## Gap between filled and empty levels and defect formation energy of oxygen interstitials

Below are calculated values of gap between filled and empty levels and defect formation energy for 8 oxygen interstitials. The calculations used PBE in GPAW.

<table>
<tr><th>crystal</th><th>crystal structure</th><th>defect</th><th>gap between filled and empty levels (eV)</th><th>defect formation energy (eV)</th></tr>
<tr><td>In5As3P2</td><td>Imm2</td><td>O interstitial, cell of 31 atoms</td><td>0.0</td><td>−1.3</td></tr>
<tr><td>PbS</td><td>rock salt</td><td>O interstitial, cell of 33 atoms</td><td>0.3</td><td>−0.2</td></tr>
<tr><td>BAs</td><td>I-4m2</td><td>O interstitial, −0.8% biaxial strain in the (001) plane, cell of 33 atoms</td><td>1.0</td><td>0.1</td></tr>
<tr><td>AlIn3O6</td><td>R3</td><td>O interstitial, cell of 41 atoms</td><td>1.2</td><td>2.1</td></tr>
<tr><td>BaTiO3</td><td>Amm2</td><td>O interstitial, cell of 31 atoms</td><td>2.3</td><td>1.6</td></tr>
<tr><td>CsKBr2</td><td>R-3m</td><td>O interstitial, cell of 29 atoms</td><td>2.7</td><td>1.0</td></tr>
<tr><td>HfO2</td><td>Pbca</td><td>O interstitial, cell of 25 atoms</td><td>3.9</td><td>1.4</td></tr>
<tr><td>Si3N4</td><td>P31c</td><td>O interstitial, cell of 29 atoms</td><td>4.4</td><td>1.6</td></tr>
</table>

In this table, the defect formation energy tends to be higher where the gap between filled and empty levels is larger. The O interstitial in HfO2 and the O interstitial in AlIn3O6 do not fit the tendency. The gap between filled and empty levels is 3.9 eV for the O interstitial in HfO2 and 1.2 eV for the O interstitial in AlIn3O6. The defect formation energy is 1.4 eV for the O interstitial in HfO2 and 2.1 eV for the O interstitial in AlIn3O6, so the defect formation energy of the O interstitial in HfO2 is lower. The largest gap between filled and empty levels here is 4.4 eV, for the O interstitial in Si3N4. The smallest is 0.0 eV, for the O interstitial in In5As3P2. The energies given are for neutral defects. Atoms are taken from or returned to the pure elements.